Calculations with r2SCAN, carried out in VASP 6.6.1, provide the distance to the site's neighbours and change in volume per atom of the 13 aluminium-doped crystals listed in the table below.

| crystal | crystal structure | defect | mean distance to neighbours (Å) | change in volume (%) |
|---|---|---|---|---|
| TlPbI3 | Cmcm | Al-doped, cell of 30 atoms | 2.9740 | -2.5 |
| Hf2TeS3 | Ima2 | Al-doped, cell of 24 atoms | 2.4366 | -2.3 |
| RhO2 | P4_2/mnm | Al-doped, cell of 24 atoms | 1.8976 | -1.8 |
| Sc2InN3 | I4/mmm | Al-doped, cell of 30 atoms | 2.1729 | -1.6 |
| CdAs2 | I4_122 | Al-doped, cell of 24 atoms | 2.5831 | -1.1 |
| Ge4Sn3Te6Se | Cm | Al-doped, cell of 42 atoms | 2.9627 | -0.7 |
| Cd3Hg2Te3Se2 | R3m | Al-doped, cell of 30 atoms | 2.6440 | -0.5 |
| Ga5SbAs4 | R3m | Al-doped, cell of 30 atoms | 2.4732 | -0.1 |
| Ge3As4 | I-43d | Al-doped, cell of 28 atoms | 2.4876 | -0.1 |
| Ge | P6_3/mmc | Al-doped, cell of 32 atoms | 2.4480 | 0.2 |
| SiGe7 | P3m1 | Al-doped, cell of 32 atoms | 2.4485 | 0.7 |
| Si2GeSn | Pmm2 | Al-doped, cell of 24 atoms | 2.6086 | 0.7 |
| NbSi3C4 | P3m1 | Al-doped, cell of 32 atoms | 1.9951 | 1.1 |

Of the crystals in the table, Al-doped TlPbI3 has the largest distance to the site's neighbours (2.9740 Å) and Al-doped RhO2 the smallest (1.8976 Å). The distance to the site's neighbours does not appear to follow the change in volume per atom in any consistent way across this set of crystals.